Below you'll find band gaps of 8 crystals that contain oxygen, as calculated with BLYP in VASP 6.6.1. For the structures themselves, a prior relaxation with r2SCAN was used. Keep in mind that the mean atomic mass is simply worked out from the formula.

| crystal | structure | band gap (eV) | mean atomic mass (u) |
|---|---|---|---|
| LaYAl2O6 | R32 | 4.554 | 37.78 |
| Si3GeN4O2 | P1 | 4.421 | 24.49 |
| WSi3O8 | Immm | 0.000 | 33.01 |
| Nb2O5 | Pmmn | 2.307 | 37.97 |
| V3IrO8 | C2/m | 0.000 | 39.42 |
| TiTa2CrO8 | Imm2 | 0.000 | 49.15 |
| BaZrFe2O6 | P4/mmm | 0.000 | 43.62 |
| Si2N2O | Cmc2_1 | 5.196 | 20.04 |

The mean atomic mass of LaYAl2O6 (37.78 u) is close to that of Nb2O5 (37.97 u). Their band gap, however, is 4.554 eV and 2.307 eV respectively. Mostly, the crystals with a higher mean atomic mass show a smaller band gap. Compare Nb2O5 with WSi3O8: Nb2O5 has the higher mean atomic mass, 37.97 u against 33.01 u, while its band gap of 2.307 eV is larger than the 0.000 eV of WSi3O8. With BLYP, calculated band gaps usually come out below the measured ones.